# A table of crystals of space group R-3m: effective electron mass and band gap

For each of 16 crystals of space group R-3m, the table gives the effective electron mass and band gap, computed with WC using the SIESTA code.

```
crystal     electron mass (mₑ)  band gap (eV)
K4LiF5                    0.56          6.180
Sr3P2O8                   0.44          5.642
Ba2CaB2O6                 0.49          4.415
Li2HCl                    0.46          3.950
Zr3Sn3N8                  0.51          1.658
ZrCdN2                    0.80          1.640
Al3GaAg4O8                0.43          1.237
LiBiO2                    0.34          1.112
Na7AgO4                   0.44          0.997
Zr3Si3N8                  0.49          0.942
NaBiO2                    0.32          0.935
K4CdP2                    0.26          0.916
Sc5In2N7                  0.47          0.708
Zr3Hf3N8                  0.24          0.598
K4CdBi2                   0.18          0.455
GaInN2                    0.30          0.335
```

Of all the crystals here, ZrCdN2 has the largest effective electron mass, at 0.80 mₑ, and K4CdBi2 the smallest effective electron mass, at 0.18 mₑ. As a loose trend, the band gap is larger in those crystals whose effective electron mass is larger. The trend is not without exceptions. The effective electron mass of Sc5In2N7 is larger than that of LiBiO2, 0.47 mₑ compared with 0.34 mₑ, but the band gap of Sc5In2N7 is smaller: 0.708 eV against 1.112 eV. Those 3 crystals that contain bismuth come out at 0.28 mₑ for the mean effective electron mass, and the remaining crystals at 0.45 mₑ.

As a rule, WC gives band gaps that are smaller than the measured ones.